## Crystals that contain nickel, density of states near the Fermi level, density and volume per atom

Data: density of states near the Fermi level, density and volume per atom of 11 crystals that contain nickel, each value calculated in the unnamed plane-wave code with PBEsol.

\begin{tabular}{lrrrr}
\hline
crystal & structure & DOS within 0.2 eV of the Fermi level (states/eV per atom) & density (g/cm³) & volume per atom (Å³) \\
\hline
Fe2Ni3 & R-3m & 0.881 & 8.94 & 10.686 \\
Fe2CoNi2 & R3m & 1.141 & 8.93 & 10.706 \\
Al2FeNi5 & I4/mmm & 0.844 & 7.56 & 11.079 \\
AlNiCu & I4mm & 0.446 & 7.06 & 11.698 \\
GaNi5As & P4/mmm & 0.216 & 8.82 & 11.790 \\
Zn3Ni & P4/mmm & 0.364 & 8.33 & 12.705 \\
Ni3PtSiGe3 & Pm & 0.318 & 9.43 & 13.589 \\
TiAl2Ni & P4/mmm & 0.507 & 4.86 & 13.703 \\
Al3NiPt & P3m1 & 0.207 & 7.54 & 14.739 \\
Ta6AlNi & Pm-3 & 1.350 & 14.73 & 16.511 \\
NiAs & zinc blende & 0.782 & 6.26 & 17.713 \\
\hline
\end{tabular}

The largest volume per atom belongs to NiAs (17.713 Å³), the smallest volume per atom to Fe2Ni3 (10.686 Å³). In this table, the volume per atom and the density show no clear relation. To obtain the density in g/cm³, divide the mean atomic mass in u by the volume per atom in Å³ and multiply by 1.6605.